**Computed mean nearest-neighbour distance, density, maximum zone-centre phonon frequency without LO shift and minimum optical phonon frequency of crystals that contain selenium**

For 17 crystals that contain selenium, the mean nearest-neighbour distance, density, maximum zone-centre phonon frequency without LO shift and minimum optical phonon frequency were computed with UPET 0.3.1 using PET-OMat-S. The values are collected in the table below.

| crystal | structure | mean nearest-neighbour distance (Å) | density (g/cm³) | max. phonon at Γ, no LO shift (cm⁻¹) | min. optical phonon at Γ (cm⁻¹) |
|---|---|---|---|---|---|
| Rb5AgSe3 | P-62m | 3.1046 | 3.3 | 145.4 | 22 |
| MgSn2Pb2Se5 | Imm2 | 2.9324 | 6.5 | 200.6 | -72 |
| Ge3Te2Se | C2/m | 2.8997 | 6.0 | 158.5 | -99 |
| ZnPb2Se3 | Immm | 2.8311 | 7.5 | 144.9 | -103 |
| ScGeSbSe4 | Cmme | 2.7678 | 5.2 | 227.2 | -137 |
| Cd2SnSe2S | I4mm | 2.7481 | 6.1 | 206.4 | -35 |
| GaAuSe2 | P-3m1 | 2.7390 | 8.4 | 152.9 | 52 |
| ZnHgSeS | P4/mmm | 2.7356 | 7.5 | 180.7 | -129 |
| NaCrSe2 | R-3m | 2.6774 | 4.6 | 255.4 | 117 |
| ZrWSe8 | P422 | 2.5811 | 6.5 | 237.5 | 95 |
| ZnCdSeS | R3m | 2.4884 | 4.8 | 260.6 | 48 |
| Zn2AlCuSe4 | I-42m | 2.4428 | 4.9 | 336.2 | 65 |
| Zn4BeSe5 | I-4m2 | 2.4221 | 5.0 | 493.0 | 54 |
| FeSe4 | C2/m | 2.3644 | 6.1 | 256.5 | 102 |
| Ge4Se5S3 | C2 | 2.3163 | 3.8 | 364.0 | 27 |
| ZnBeSe2 | P3m1 | 2.3085 | 4.7 | 495.7 | 75 |
| ZnBe3SeS3 | R3m | 2.1656 | 3.3 | 604.5 | 70 |

The minimum optical phonon frequency ranges from -137 cm⁻¹ for ScGeSbSe4 to 117 cm⁻¹ for NaCrSe2. Crystals with a larger mean nearest-neighbour distance tend to have a lower minimum optical phonon frequency.

A comparison of NaCrSe2 with Ge4Se5S3 runs the other way. With 2.6774 Å against 2.3163 Å, the mean nearest-neighbour distance of NaCrSe2 is larger, while its minimum optical phonon frequency, 117 cm⁻¹ against 27 cm⁻¹, is higher. A further exception is provided by Rb5AgSe3 and ZnHgSeS. Although Rb5AgSe3 has the larger mean nearest-neighbour distance (3.1046 Å against 2.7356 Å), its minimum optical phonon frequency is higher than that of ZnHgSeS (22 cm⁻¹ against -129 cm⁻¹). The 3 crystals that contain germanium have a mean minimum optical phonon frequency of -70 cm⁻¹, compared with 26 cm⁻¹ for the rest. The crystals GaAuSe2 and ZnHgSeS have nearly the same mean nearest-neighbour distance (2.7390 Å and 2.7356 Å), yet they differ clearly in minimum optical phonon frequency, with 52 cm⁻¹ and -129 cm⁻¹. When a phonon frequency in the table is negative, it stands for an imaginary frequency. The structure in question is then not stable in this form.